# A survey of crystals that contain caesium by calculated band gap, effective hole mass and mean nearest-neighbour distance

Calculations with LDA in VASP 6.6.1 supply the band gap, effective hole mass and mean nearest-neighbour distance of the 9 crystals that contain caesium gathered in the following table.

| crystal | structure | band gap (eV) | hole mass (mₑ) | mean nearest-neighbour distance (Å) |
|---|---|---|---|---|
| Cs2InBiF6 | Fm-3m | 1.417 | 0.251 | 2.48 |
| Cs2TlBiF6 | Fm-3m | 2.323 | 0.323 | 2.49 |
| Cs2Hg2Sb2Se3S3 | Cm | 0.911 | 0.514 | 2.72 |
| CsPb2I5 | I4/mcm | 1.855 | 0.825 | 3.24 |
| CsPt2Se3 | R-3m | 0.917 | 0.984 | 2.61 |
| Cs5KCl6 | C2/m | 5.075 | 1.102 | 3.35 |
| CsPb2Br5 | I4/mcm | 2.846 | 1.159 | 3.03 |
| Cs2RbBiF6 | Fm-3m | 4.505 | 1.206 | 2.49 |
| CsPb2Cl5 | I4/mcm | 3.596 | 1.652 | 2.88 |

Where the band gap is larger, the effective hole mass is usually larger too. Against this tendency, Cs2TlBiF6 has a larger band gap than CsPt2Se3 (2.323 eV against 0.917 eV) but a smaller effective hole mass (0.323 mₑ against 0.984 mₑ).

Between Cs2Hg2Sb2Se3S3 and Cs5KCl6 lies the full spread in band gap, from 0.911 eV to 5.075 eV. Going down the group in the series CsPb2Cl5 3.596 eV, CsPb2Br5 2.846 eV, CsPb2I5 1.855 eV, the band gap decreases throughout.

With LDA, calculated band gaps usually fall below the measured values.